# Computed mean nearest-neighbour distance and density for crystals that contain lanthanum

Take 9 crystals that contain lanthanum. Their mean nearest-neighbour distance and density, as listed below, were obtained from CHGNet 0.3.0 calculations in the chgnet package. The mean atomic mass is given by the composition. The calculations do not produce it.

```
crystal	structure	mean atomic mass (u)	mean nearest-neighbour distance (Å)	density (g/cm³)
LaLuAl2O6	R3	46	1.9864	7.157
LaBiO3	R3c	79	2.3167	7.537
La2CrSnO6	P4/mmm	54	2.1589	6.777
LaAg	CsCl type	123	3.3237	7.249
La2TiNiO6	Fm-3m	48	2.1115	6.547
LaAl4	I4/mmm	49	2.7525	3.859
LiLaSO	P4/nmm	48	2.4080	4.607
LaPd5	P6/mmm	112	2.7804	9.796
LaPt2Si2	I4/mmm	117	2.6302	10.506
```

- Now compare the mean atomic mass with the density. Crystals whose mean atomic mass is higher mostly have a higher density too. This is a tendency, not a strict rule.
- LaAl4 and LaLuAl2O6 break the pattern. The mean atomic mass of LaAl4 is higher: 49 u against 46 u. But its density is lower: 3.859 g/cm³ against 7.157 g/cm³.
- Density is mean atomic mass over volume per atom. LaAl4 has the heavier atoms. But its volume per atom is 21.241 Å³, against 10.762 Å³ for LaLuAl2O6. That difference is big enough to make LaAl4 less dense than LaLuAl2O6.
- LaPt2Si2 has the highest density here, 10.506 g/cm³. LaAl4 has the lowest, 3.859 g/cm³.